Here you will find 7 films with (100) faces that contain carbon, each with its density of states near the Fermi level and work function. None of these values are measured. They come from PBE calculations run in VASP 6.6.1.

```
crystal,crystal structure,film,DOS within 0.2 eV of the Fermi level (states/eV per atom),work function (eV)
Si5Ge3C2(100),I-4m2,7.1 Å,0.2,4.563
ZrTa5C6(100),C2/m,9.6 Å,0.3,4.072
Si3C(100),Fmm2,5.1 Å,0.4,4.840
Nb2CN(100),C2/m,6.7 Å,0.5,3.357
ZrHfCN(100),Pmn2_1,6.4 Å,0.5,3.557
Fe7Os2C3(100),–,"8 Å, Os at the surface",1.0,5.182
HfTiC(100),Cmmm,3.5 Å,1.5,3.691
```

The highest density of states near the Fermi level here is that of HfTiC(100), 1.5 states/eV per atom, and the lowest is that of Si5Ge3C2(100), 0.2 states/eV per atom. The work function and the density of states near the Fermi level do not follow each other in any clear way here.